### Crystals of space group P3m1: maximum zone-centre phonon frequency without LO shift and volume per atom

The table lists the maximum zone-centre phonon frequency without LO shift and volume per atom of 17 crystals of space group P3m1, calculated with PET-OMat-S in UPET 0.3.1.

| crystal | max. phonon at Γ, no LO shift (cm⁻¹) | volume per atom (Å³) |
|---|---|---|
| Pb4TeSeS2 | 223 | 37.6 |
| HgPb5TeSe5 | 142 | 37.0 |
| In6SbP5 | 312 | 28.0 |
| ScAlIn2As4 | 321 | 27.9 |
| Mg2Cd2TeS3 | 337 | 27.0 |
| Ga3In3Sb2P4 | 338 | 26.6 |
| NiAuPdSn | 240 | 18.6 |
| Al2GaPt2 | 311 | 16.5 |
| Si2GeSnC2 | 764 | 15.8 |
| NiPdRuSi6 | 348 | 14.9 |
| BAsPN | 647 | 14.3 |
| VMoP2 | 450 | 13.9 |
| NbVC | 614 | 12.6 |
| Al2InN3 | 766 | 12.4 |
| TaSi7C8 | 885 | 11.0 |
| ZrHfMo4N6 | 776 | 10.7 |
| MnFe2Co7 | 268 | 10.7 |

In general, a larger volume per atom goes with a lower maximum zone-centre phonon frequency without LO shift in this table, although the relation does not hold for every pair. An exception to this tendency is Si2GeSnC2: its volume per atom is larger than that of MnFe2Co7 (15.8 Å³ against 10.7 Å³), yet its maximum zone-centre phonon frequency without LO shift is higher (764 cm⁻¹ against 268 cm⁻¹).